In this round I calculated density and formation energy for 10 crystals that contain gallium using GPAW with r2SCAN, and I list the values here. The column of mean atomic mass is derived from the formula of each crystal rather than calculated.

```
crystal            density (g/cm³)  mean atomic mass (u)  formation energy (eV/atom)
Li6GaCu (P-6m2)                2.3                 21.86                     -0.0626
LiMgGa2 (P2/m)                 4.1                 42.67                     -0.2152
GaCuSeS (Pmm2)                 5.0                 61.08                     -0.6343
Ga6As5P (P3m1)                 5.1                 68.66                     -0.4605
Zr6Ga2Ni (P-62m)               6.9                 82.83                     -0.4562
GaIn2As3 (Imm2)                5.5                 87.35                     -0.4096
GaIn3Se4 (I-42m)               5.6                 91.26                     -0.5738
Ga2In6Te7S (Amm2)              5.9                109.60                     -0.3886
GaIn5Sb6 (P-4m2)               5.6                114.53                     -0.2332
GaAgRe2 (P4/mmm)              15.2                137.50                      0.6895
```

On the whole, a higher mean atomic mass is mostly found in the crystals whose density is higher. I note an exception in Zr6Ga2Ni compared with GaIn5Sb6: its density is higher (6.9 g/cm³ versus 5.6 g/cm³), while its mean atomic mass is lower (82.83 u versus 114.53 u). The volume per atom explains why GaIn5Sb6 is less dense than Zr6Ga2Ni even with heavier atoms. For GaIn5Sb6 it is 33.8 Å³, for Zr6Ga2Ni only 19.9 Å³. Density is the mean atomic mass divided by this volume, so the larger volume of GaIn5Sb6 decides the comparison. Among these results, Li6GaCu has the lowest density (2.3 g/cm³) and GaAgRe2 the highest density (15.2 g/cm³).